The values below are calculated, not measured. They give the density of states near the Fermi level, distance to the site's neighbours and change in volume per atom of 9 point defects in crystals that contain silicon, from HISS runs in the unnamed code.

\begin{tabular}{lrrrrr}
\hline
crystal & crystal structure & defect & DOS within 0.4 eV of the Fermi level (states/eV per atom) & mean distance to neighbours (Å) & change in volume (\%) \\
\hline
Hf3Si2 & P4/mbm & 4.17\% Nb & 0.444 & 2.731 & -0.731 \\
MoSi2 & I4/mmm & V-doped, cell of 27 atoms & 0.148 & 2.552 & -0.720 \\
Ti10Si3Ge3 & P-62m & Ni-doped, cell of 32 atoms & 0.417 & 2.694 & -0.309 \\
SrPt2Si & P6\_222 & La-doped, cell of 36 atoms & 0.306 & 3.506 & -0.125 \\
Ti5Si3 & P6\_3/mcm & Nb-doped, cell of 48 atoms & 0.373 & 2.609 & 0.342 \\
CuRh2Si & Heusler & Pd-doped, cell of 32 atoms & 0.218 & 2.545 & 0.396 \\
Pt2Si & P-62m & 16.7\% Ge & 0.162 & 2.545 & 1.319 \\
FeCo2Si & Heusler & Sn-doped, cell of 32 atoms & 0.108 & 2.525 & 2.653 \\
TiSi & Pnma & Sb-doped, cell of 32 atoms & 0.306 & 2.749 & 2.886 \\
\hline
\end{tabular}

The distance to the site's neighbours and the density of states near the Fermi level tend to rise together. A larger distance to the site's neighbours usually comes with a higher density of states near the Fermi level. Ni-doped Ti10Si3Ge3 and La-doped SrPt2Si are a counterexample. With 3.506 Å against 2.694 Å, La-doped SrPt2Si has the larger distance to the site's neighbours. But its density of states near the Fermi level is lower: 0.306 states/eV per atom, against 0.417 states/eV per atom for Ni-doped Ti10Si3Ge3. Of all crystals here, La-doped SrPt2Si has the largest distance to the site's neighbours. Its value is 3.506 Å. The smallest distance to the site's neighbours belongs to Sn-doped FeCo2Si, with 2.525 Å. Compare Hf3Si2 with 4.17% Nb with Sb-doped TiSi. Their distance to the site's neighbours is close, 2.731 Å and 2.749 Å. But the density of states near the Fermi level is 0.444 states/eV per atom for Hf3Si2 with 4.17% Nb and 0.306 states/eV per atom for Sb-doped TiSi.